This section collects band gap, volume per atom and effective hole mass for 7 crystals that contain germanium. The values are results of PBEsol calculations carried out with VASP.

| crystal | band gap (eV) | volume per atom (Å³) | hole mass (mₑ) |
|---|---|---|---|
| K6Au2Si5Ge3 (Pm) | 0.724 | 29.0 | 0.66 |
| GeSn3O8 (P2/m) | 0.872 | 11.5 | 1.44 |
| Mg2GeS2O2 (Cm) | 1.041 | 15.1 | 0.58 |
| Al2GeSe (I-42d) | 1.133 | 23.6 | 0.52 |
| Ti3GeO8 (P2/m) | 1.573 | 10.1 | 1.97 |
| CaMgGe4O10 (P1) | 2.585 | 11.0 | 3.90 |
| Si3GeO8 (R-3) | 2.868 | 7.7 | 1.48 |

The band gap and the volume per atom tend to move in opposite directions: a larger band gap usually comes with a smaller volume per atom. Not every pair follows the rule. For Al2GeSe the band gap is 1.133 eV and for GeSn3O8 it is 0.872 eV, yet the volume per atom of Al2GeSe (23.6 Å³) is larger than that of GeSn3O8 (11.5 Å³). Among these crystals, Si3GeO8 has the largest band gap (2.868 eV), while K6Au2Si5Ge3 has the smallest (0.724 eV).